Comparing crystals of space group I-4 that contain nitrogen by lattice parameter a and effective electron mass

Here are 7 crystals of space group I-4 that contain nitrogen, each with its lattice parameter a and effective electron mass as calculated using PBE in GPAW 26.7.0.

| crystal | a (Å) | electron mass (mₑ) |
|---|---|---|
| Si4GePbN8 | 6.7498 | 0.36 |
| ZrSi4GeN8 | 6.8006 | 0.46 |
| Ge5SnN8 | 6.9883 | 0.16 |
| SiGe4SnN8 | 6.9431 | 0.20 |
| SiC5N8 | 6.2215 | 0.72 |
| HfGe5N8 | 7.0442 | 0.20 |
| SiGe5N8 | 6.8540 | 0.24 |

A larger lattice parameter a tends to go with a smaller effective electron mass in this table. One pair that breaks the pattern is ZrSi4GeN8 and Si4GePbN8. Although ZrSi4GeN8 has a larger lattice parameter a (6.8006 Å, compared with 6.7498 Å for Si4GePbN8), its effective electron mass is larger (0.46 mₑ, compared with 0.36 mₑ). For lattice parameter a, HfGe5N8 sits at the upper end of the table with 7.0442 Å and SiC5N8 at the lower end with 6.2215 Å.